## Static permittivity, effective electron mass and refractive index of crystals of three elements

Given below: static permittivity, effective electron mass and refractive index of 9 crystals of three elements. All values were calculated with PBE, using Quantum ESPRESSO.

| crystal | structure | static relative permittivity | electron mass (mₑ) | long-wavelength refractive index |
|---|---|---|---|---|
| RbKH2 | P4/mmm | 10 | 0.5 | 1.664 |
| TiPtSn | half-Heusler | 26 | 0.6 | 4.543 |
| Na3LiBr4 | P-43m | 4 | 0.4 | 1.548 |
| Hf2GeO6 | C222 | 5 | 0.6 | 1.623 |
| MgZnTe2 | P-4m2 | 10 | 0.1 | 2.667 |
| Rb2GeF6 | P-3m1 | 8 | 0.7 | 1.439 |
| Cs2SiF6 | Fm-3m | 6 | 0.5 | 1.400 |
| Mg2ZnO3 | P-3m1 | 16 | 0.3 | 1.955 |
| Rb8SeS3 | Pm-3m | 7 | 0.3 | 1.796 |

The refractive index tends to be higher where the static permittivity is higher. Rb2GeF6 and Hf2GeO6 go against this. Rb2GeF6 has the higher static permittivity (8 against 5), yet its refractive index is lower: 1.439 against 1.623. The refractive index is highest for TiPtSn (4.543) and lowest for Cs2SiF6 (1.400).